# Summary of mean nearest-neighbour distance and density in crystals of space group Pmm2

This table covers 9 crystals of space group Pmm2. Their mean nearest-neighbour distance and density were calculated in GPAW at the PBEsol level. Some of these crystals exist only on paper, and calculations like these cannot tell which ones can be made.

```
crystal       mean nearest-neighbour distance (Å)  density (g/cm³)
Si6GeC5                                      1.93             3.58
Ba2VFeO6                                     2.04             6.38
Si3Ge3SnC                                    2.21             4.67
Si7Ge5                                       2.39             3.65
Zn2CdHgP2Cl2                                 2.39             4.94
Ga2In2SbAs3                                  2.55             5.53
TiVSi2                                       2.58             4.69
Nb3Zn                                        2.65             8.51
Cd3Pt3Pb2                                    2.81            13.82
```

As the mean nearest-neighbour distance rises, the density mostly rises too, though not in every case. Compare TiVSi2 and Ba2VFeO6: TiVSi2 has the larger mean nearest-neighbour distance, 2.58 Å against 2.04 Å, yet its density of 4.69 g/cm³ is lower than the 6.38 g/cm³ found for Ba2VFeO6. The largest mean nearest-neighbour distance in the table belongs to Cd3Pt3Pb2 (2.81 Å), the smallest to Si6GeC5 (1.93 Å).